The table lists volume per atom and density for 10 crystals that contain lanthanum. All values were obtained from rSCAN calculations in GPAW 26.7.0.

```
crystal,volume per atom (Å³),density (g/cm³)
LaHg (CsCl type),29.913,9.42
LaIn3 (Cu3Au type),26.950,7.45
LaZn5 (P6/mmm),17.745,7.26
LaGaO3 (cubic perovskite),11.837,7.20
CsLaNi4As4 (C2/m),19.648,6.81
LaYGa2O6 (R32),11.511,6.68
KLaHfTiO6 (F-43m),12.822,6.48
LaS (rock salt),25.463,5.57
LaP (rock salt),27.905,5.05
CsLaCl4 (R-3m),33.660,3.40
```

Volumes per atom range from 11.511 Å³ for LaYGa2O6 to 33.660 Å³ for CsLaCl4. We see no systematic dependence of volume per atom on density here. Density equals the mean atomic mass divided by the volume per atom. With mass in u and volume in Å³, multiplying by 1.6605 gives g/cm³.